## Point defects in crystals that contain tellurium and their calculated change in volume per atom and distance to the site's neighbours

Table 1 gives calculated values of change in volume per atom and distance to the site's neighbours for 12 point defects in crystals that contain tellurium. The calculations used LDA and were run in CP2K 2026.2.

| crystal | crystal structure | defect | change in volume (%) | mean distance to neighbours (Å) |
|---|---|---|---|---|
| HgTe | zinc blende | 12.5% As | -3.3 | 2.553 |
| Te4S5 | P1 | 25% Sb | -3.3 | 2.517 |
| Ge2Sb2Te5 | P-3m1 | 25% Ti | -3.2 | 2.846 |
| Mo2Te3S | Cm | 8.33% P | -3.0 | 2.398 |
| CdHg2Te3 | Imm2 | Zn-doped, cell of 30 atoms | -1.4 | 2.632 |
| ScInGe2Te5 | P3m1 | 20% Sb | -1.0 | 2.668 |
| Ge2BiSbTe5 | Cm | Cd-doped, cell of 36 atoms | -0.8 | 2.996 |
| Te | P3_121 | Br-doped, cell of 27 atoms | -0.8 | 3.072 |
| GeSb2Te2Se2 | R3m | Al-doped, cell of 28 atoms | -0.6 | 2.795 |
| Bi2TeI | R-3m | 6.25% Pb, −1.6% biaxial strain in the (0001) plane | -0.6 | 3.173 |
| TiMo3Te5Se3 | P3m1 | Bi-doped, cell of 36 atoms | 1.3 | 2.854 |
| GeSb2Te4 | R3m | 25% I | 4.0 | 3.262 |

GeSb2Te4 with 25% I shows the largest distance to the site's neighbours in the table, with 3.262 Å. Mo2Te3S with 8.33% P lies at the other end, with 2.398 Å. Crystals with a larger distance to the site's neighbours tend to have a larger change in volume per atom. The trend does not hold for HgTe with 12.5% As relative to Mo2Te3S with 8.33% P. The distance to the site's neighbours is larger for HgTe with 12.5% As (2.553 Å) than for Mo2Te3S with 8.33% P (2.398 Å). The change in volume per atom of HgTe with 12.5% As (-3.3 %) is nonetheless smaller than that of Mo2Te3S with 8.33% P (-3.0 %). A further exception is Ge2Sb2Te5 with 25% Ti, which has a larger distance to the site's neighbours than Zn-doped CdHg2Te3 (2.846 Å against 2.632 Å). Its change in volume per atom, however, is smaller, at -3.2 % against -1.4 %. The 4 crystals that contain antimony have a mean distance to the site's neighbours of 2.975 Å. The remaining crystals average 2.733 Å.